For 7 crystals that contain antimony, the effective electron mass and band gap were calculated with LDA, using SIESTA, and are summarised in the table. Structures relaxed previously with PBE+D3(BJ) were used for these calculations. The column of mean atomic mass is derived from the chemical formula alone.

| crystal | structure | electron mass (mₑ) | band gap (eV) | mean atomic mass (u) |
|---|---|---|---|---|
| TaSbF8 | P2/m | 1.1 | 2.28 | 45 |
| TaSbCl8 | P2/m | 0.6 | 0.60 | 59 |
| TaSbBr8 | P2/m | 0.5 | 0.30 | 94 |
| Nb2PbSb2O9 | I4/mmm | 0.5 | 1.08 | 56 |
| Sb4SeS3I4 | Pm | 0.4 | 1.29 | 97 |
| Sb4Se3SI4 | Pm | 0.3 | 1.18 | 105 |
| SbSeI | Pnma | 0.2 | 1.21 | 109 |

The largest effective electron mass in the table is found for TaSbF8 (1.1 mₑ), the smallest for SbSeI (0.2 mₑ). Crystals with a higher mean atomic mass tend to have a smaller effective electron mass, though not without exceptions. The tendency does not hold for TaSbCl8 compared with Nb2PbSb2O9. With mean atomic mass values of 59 u and 56 u, their effective electron masses are 0.6 mₑ and 0.5 mₑ, so the effective electron mass of TaSbCl8 is larger. A mean effective electron mass of 0.7 mₑ is obtained for the 3 crystals that contain tantalum, compared with 0.3 mₑ for the rest. The series TaSbF8 1.1 mₑ, TaSbCl8 0.6 mₑ, TaSbBr8 0.5 mₑ, in which one element is exchanged down its group, shows the effective electron mass falling at each step. Band gaps from LDA usually fall below the measured values.